We calculated the maximum shift of a host atom, density of states near the Fermi level and outward shift of the neighbours of 12 germanium vacancies. The method was PBE. The program was the unnamed code. The results are collected in the table below.

| crystal | crystal structure | defect | max. shift of a host atom (Å) | DOS within 0.4 eV of the Fermi level (states/eV per atom) | mean outward shift of neighbours (Å) |
|---|---|---|---|---|---|
| Si2Ge5Sn | P3m1 | Ge vacancy (site 4 of 5), cell of 31 atoms | 0.4 | 0.2 | -0.296 |
| Si5Ge3SnC3 | Cm | Ge vacancy (site 2 of 3), cell of 23 atoms | 1.9 | 0.2 | -0.534 |
| Ta2SiGe | Imm2 | Ge vacancy, cell of 31 atoms | 0.1 | 0.5 | -0.059 |
| ScFeGe | P-62m | Ge vacancy (next to 6 Fe and 3 Sc), cell of 26 atoms | 0.4 | 0.9 | -0.135 |
| Si2GeSnC2 | P3m1 | Ge vacancy (site 1 of 2), cell of 47 atoms | 0.5 | 0.1 | -0.473 |
| W2Si3Ge | Amm2 | Ge vacancy, cell of 35 atoms | 0.2 | 0.3 | -0.068 |
| Ta3SiGe5 | C2 | Ge vacancy (next to 5 Ge and 5 Ta), cell of 26 atoms | 0.2 | 0.3 | -0.042 |
| Ta3Ge | Pm-3n | Ge vacancy, cell of 31 atoms | 0.0 | 1.0 | 0.021 |
| MoSiGe | Pmn2_1 | Ge vacancy (8-fold site), cell of 23 atoms | 0.2 | 0.4 | -0.066 |
| Ge7Sn | Amm2 | Ge vacancy (site 3 of 5), cell of 31 atoms | 2.2 | 0.2 | -0.600 |
| Si5Ge2SnC4 | P3m1 | Ge vacancy (3-fold site), cell of 47 atoms | 0.5 | 0.1 | -0.454 |
| Ge11C | P3m1 | Ge vacancy (site 6 of 11), cell of 35 atoms | 0.9 | 0.2 | 0.505 |

A pattern appears when we sort by outward shift of the neighbours. As the outward shift of the neighbours becomes larger, the maximum shift of a host atom mostly becomes smaller. Some crystals may break the pattern. Be careful with this trend. For the Ge vacancy in Ge11C, the outward shift of the neighbours is 0.505 Å and the maximum shift of a host atom is 0.9 Å. For the Ge vacancy in W2Si3Ge, the outward shift of the neighbours is -0.068 Å and the maximum shift of a host atom is 0.2 Å. Here the larger outward shift of the neighbours comes with a maximum shift of a host atom that is larger.